**Calculated band gaps of crystals of space group I4/mmm that contain bismuth**

We compute the band gaps of 14 crystals of space group I4/mmm that contain bismuth with HSE06, using VASP, and collect the results in the table below. We relax all crystal structures with r2SCAN before these calculations. We derive the mean atomic mass from each formula, independently of the calculations.

| crystal | band gap (eV) | mean atomic mass (u) |
|---|---|---|
| InAu3Bi2 | 0.00 | 187.3 |
| Pb4Bi2O | 0.00 | 180.4 |
| Cs5Sr2Bi3 | 0.38 | 146.7 |
| Cd4Bi2O | 0.00 | 126.2 |
| Rb5Sr2Bi3 | 0.30 | 123.0 |
| Bi2TeO2 | 0.36 | 115.5 |
| Bi2SeO2 | 1.15 | 105.8 |
| K5Sr2Bi3 | 0.47 | 99.8 |
| Zn4Bi2O | 0.00 | 99.4 |
| Ta2PbBi2O9 | 2.96 | 80.8 |
| Mg4Bi2O | 0.25 | 75.9 |
| BaTa2Bi2O9 | 3.54 | 75.8 |
| CaTa2Bi2O9 | 3.54 | 68.9 |
| Ti3Bi4O12 | 2.88 | 61.7 |

The series K5Sr2Bi3 0.47 eV, Rb5Sr2Bi3 0.30 eV, Cs5Sr2Bi3 0.38 eV differs in one element only, taken down a group, yet its band gap goes up and down. The mean atomic mass and the band gap run in opposite directions: where the mean atomic mass is higher, the band gap is usually smaller.

Compared with Zn4Bi2O, Cs5Sr2Bi3 has a higher mean atomic mass (146.7 u against 99.4 u), yet a larger band gap (0.38 eV against 0.00 eV), contrary to the trend. Another exception involves Mg4Bi2O and Bi2SeO2. Here Bi2SeO2 shows the higher mean atomic mass, 105.8 u against 75.9 u, and nevertheless a larger band gap, 1.15 eV against 0.25 eV for Mg4Bi2O. The 3 crystals that contain tantalum have a mean band gap of 3.35 eV, and the remaining ones a mean band gap of 0.53 eV.